Below are 12 crystals that contain platinum, each with its transverse speed of sound and mean nearest-neighbour distance as calculated with PET-OMat-S in UPET.

| crystal | transverse speed of sound (km/s) | mean nearest-neighbour distance (Å) |
|---|---|---|
| SrCaLiPt (Cm) | 1.679 | 2.824 |
| CoPt3 (Cu3Au type) | 2.099 | 2.745 |
| MnFePd9Pt (P3m1) | 2.176 | 2.730 |
| CrPt5 (Cmmm) | 2.040 | 2.719 |
| Mn2NiPt (Pmmm) | 2.255 | 2.603 |
| Ni3PtW (Cm) | 2.524 | 2.558 |
| AlCoPt2 (R3m) | 2.300 | 2.548 |
| PdPt3Si4 (P-1) | 2.412 | 2.436 |
| NiPtSiGe (Pm) | 2.373 | 2.401 |
| NiPt6IrSi8 (Cm) | 2.474 | 2.400 |
| MnPtS2 (C2/m) | 1.665 | 2.385 |
| PdPt3S4 (Fmmm) | 1.850 | 2.336 |

The mean nearest-neighbour distance does not follow the transverse speed of sound in any clear way here. Ni3PtW has the highest transverse speed of sound in the table, at 2.524 km/s, and MnPtS2 the lowest, at 1.665 km/s. For the 4 crystals that contain nickel, the mean transverse speed of sound comes to 2.407 km/s. The remaining crystals average 2.028 km/s.